The table lists band gaps for 15 crystals that contain sodium, calculated at the PBE level with Elk 10.4.9. Before these calculations, all structures had been relaxed with PBEsol. Mean atomic masses are taken from the formulas, not from the calculations.

```
crystal              mean atomic mass (u)  band gap (eV)
NaPbO2 (P4/mmm)                      65.5           0.00
NaGe2 (CdI2 type)                    56.1           0.00
NaPb3 (Cu3Au type)                  161.1           0.00
NaSbSe2 (R-3m)                       75.7           0.66
NaBiS2 (I4_1/amd)                    74.0           0.84
Na3SbSe4 (I-43m)                     63.3           0.95
Na3LuCdSe4 (P-43m)                   74.7           1.04
NaInSe2 (R-3m)                       73.9           1.08
NaYSe2 (R-3m)                        67.5           1.80
Na8SO3 (Pm-3m)                       22.0           1.85
Na3PS4 (I-43m)                       28.5           2.22
Na2Be3S4 (P-6m2)                     22.4           2.46
Na2S (antifluorite)                  26.0           2.55
NaLi3H4 (Pm-3m)                       6.0           3.49
NaMgHBr2 (Pmmm)                      41.6           3.69
```

As a rule, though not strictly, the band gap falls as the mean atomic mass rises in this table. The tendency does not hold for Na3LuCdSe4 and NaGe2. With a higher mean atomic mass (74.7 u against 56.1 u), Na3LuCdSe4 still has a larger band gap (1.04 eV against 0.00 eV).